**Results for crystals of three elements: band gap and effective electron mass**

We calculate the band gap and effective electron mass of 17 crystals of three elements with PBEsol in SIESTA 5.4.2, and the table below gives the results. The crystal structures come from an earlier relaxation with PBE. We take the mean atomic mass from the formula, not from the calculations.

```
crystal   structure  band gap (eV)  mean atomic mass (u)  electron mass (mₑ)
ZnWO4          P2/c           2.75                 52.20               1.273
TaCrO4         Cmcm           1.18                 49.49               0.843
Al5BN6           R3           4.35                 19.15               0.365
ZnCdTe2        Pmm2           0.75                108.25               0.061
ZnCd4Te5       Imm2           0.61                115.30               0.053
Si6SnC7         R3m           0.55                 26.52               0.413
Zr3GeO8       P-4m2           0.88                 39.52               0.348
LaNbO4       I4_1/a           4.04                 49.30               3.229
Ge3Sn3N8        P-6           0.50                 49.01               0.143
Zr3Ge3N8       Imm2           0.63                 43.12               0.252
AlGa4As5        I-4           0.56                 68.05               0.034
Sc3InO6          Cm           3.25                 34.57               0.565
Hf3SnO8        Pmm2           2.47                 65.18               0.432
Ca2ZnO3        Immm           2.68                 32.26               0.336
ZrGeO4        P-4m2           0.85                 37.98               0.245
Zr3HfSe8      I-42m           0.50                 90.33               0.197
Cs6ZnSe4     P6_3mc           1.50                107.16               0.265
```

AlGa4As5 gives the smallest effective electron mass we find in this table, 0.034 mₑ, while LaNbO4 gives the largest effective electron mass, 3.229 mₑ. The band gap tends to rise with the effective electron mass: where the effective electron mass is larger, the band gap is mostly larger too. Si6SnC7 and ZrGeO4 go against this tendency. The effective electron mass of Si6SnC7 is larger (0.413 mₑ against 0.245 mₑ), yet its band gap is smaller (0.55 eV against 0.85 eV). Likewise, TaCrO4 shows the larger effective electron mass (0.843 mₑ, compared with 0.365 mₑ for Al5BN6), while its band gap is smaller: 1.18 eV against 4.35 eV for Al5BN6. The 8 crystals that contain oxygen have a mean effective electron mass of 0.909 mₑ, the others one of 0.198 mₑ.